## Minimum optical phonon frequency and volume per atom of crystals of space group P3m1

Here we have 12 crystals of space group P3m1, and for each of them the minimum optical phonon frequency and volume per atom as calculated with LDA. The calculations were run in SIESTA.

```
crystal    min. optical phonon at Γ (cm⁻¹)  volume per atom (Å³)
MgCdHgTe3                            18.78                 33.25
MgZnSbI                              19.01                 32.13
InAlSb2                              37.23                 31.26
MgZnTe2                              35.78                 30.27
GaAlSb2                              42.37                 28.48
MgPbS2                               16.73                 27.54
AlCuTe2                              31.58                 26.82
MgCdS2                               54.88                 23.02
Si3Sn                                66.30                 23.02
Zn2PBr                               38.79                 22.28
Ga3As2P                              56.38                 21.53
Al2GaInP4                            53.34                 21.28
```

There is an inverse tendency here: a larger volume per atom usually comes with a lower minimum optical phonon frequency. One exception is InAlSb2 compared with MgPbS2. Although the volume per atom of InAlSb2 is larger, at 31.26 Å³ against 27.54 Å³, its minimum optical phonon frequency of 37.23 cm⁻¹ is higher than the 16.73 cm⁻¹ of MgPbS2. Averaged over the 3 crystals that contain phosphorus, the volume per atom comes to 21.70 Å³. For the remaining crystals the mean is 28.42 Å³. A calculation of this kind does not establish that each crystal can be made, and some of these are known only on paper.